Volume per atom and density calculated for crystals that contain mercury

Using CP2K 2026.2 with PBE+D3(BJ), we computed the volume per atom and density of 9 crystals that contain mercury, and the table reports the results. Only the mean atomic mass is not a computed quantity here, as it is determined by the formula.

| crystal | structure | mean atomic mass (u) | volume per atom (Å³) | density (g/cm³) |
|---|---|---|---|---|
| HgO2 | Pa-3 | 77.53 | 14.431 | 8.9 |
| HgBiO2 | P2_1/m | 110.39 | 18.381 | 10.0 |
| Lu2HgS4 | spinel | 96.97 | 23.988 | 6.7 |
| CuHgCl4 | P-4m2 | 67.66 | 25.494 | 4.4 |
| HgCdSe2 | P-4m2 | 117.74 | 29.189 | 6.7 |
| Hg2TeS | P3m1 | 140.21 | 30.651 | 7.6 |
| ZnCdHgTe3 | P3m1 | 126.86 | 32.988 | 6.4 |
| HgPb3Se4 | Pm | 142.26 | 33.939 | 7.0 |
| CsHgBr3 | cubic perovskite | 114.64 | 35.421 | 5.4 |

The volume per atom ranges from 14.431 Å³ for HgO2 to 35.421 Å³ for CsHgBr3. A higher mean atomic mass is mostly accompanied by a larger volume per atom in this set, though not in every case. Hg2TeS runs against this trend. Its mean atomic mass is higher than that of CsHgBr3 (140.21 u against 114.64 u), yet its volume per atom is smaller (30.651 Å³ against 35.421 Å³). The same kind of deviation appears for HgBiO2 relative to CuHgCl4, since HgBiO2 combines a higher mean atomic mass (110.39 u, compared with 67.66 u) with a smaller volume per atom (18.381 Å³, compared with 25.494 Å³).